The table lists the minimum direct gap, effective hole mass and effective electron mass of 10 crystals that contain indium, calculated with r2SCAN in VASP. All calculations use structures previously relaxed with PBEsol.

| crystal | minimum direct gap (eV) | hole mass (mₑ) | electron mass (mₑ) |
|---|---|---|---|
| Ba2YInSe5 (Cmc2_1) | 1.6 | 0.528 | 0.24 |
| GaInBi2O6 (P-6m2) | 2.3 | 1.314 | 0.40 |
| InGaZnO4 (R3m) | 1.7 | 1.199 | 0.22 |
| AlGa4In2P7 (Imm2) | 1.6 | 0.282 | 0.34 |
| Rb2KInF6 (Fm-3m) | 6.4 | 2.227 | 0.56 |
| Al2GaInS6 (P-3m1) | 1.6 | 0.425 | 0.48 |
| Cs2LiInCl6 (P4/mmm) | 1.7 | 1.764 | 0.64 |
| Sr2YInSe5 (Cmc2_1) | 1.8 | 0.611 | 0.25 |
| AlGaInAs3 (Imm2) | 1.0 | 0.147 | 0.07 |
| ScAl2InSb4 (Pmm2) | 1.2 | 0.316 | 0.59 |

The minimum direct gap ranges from 1.0 eV for AlGaInAs3 to 6.4 eV for Rb2KInF6. The effective hole mass and the minimum direct gap mostly rise together across the table. Compare Cs2LiInCl6 with Sr2YInSe5: the effective hole mass is 1.764 mₑ against 0.611 mₑ, while the minimum direct gap is 1.7 eV against 1.8 eV, so Cs2LiInCl6 has the smaller minimum direct gap despite the larger effective hole mass.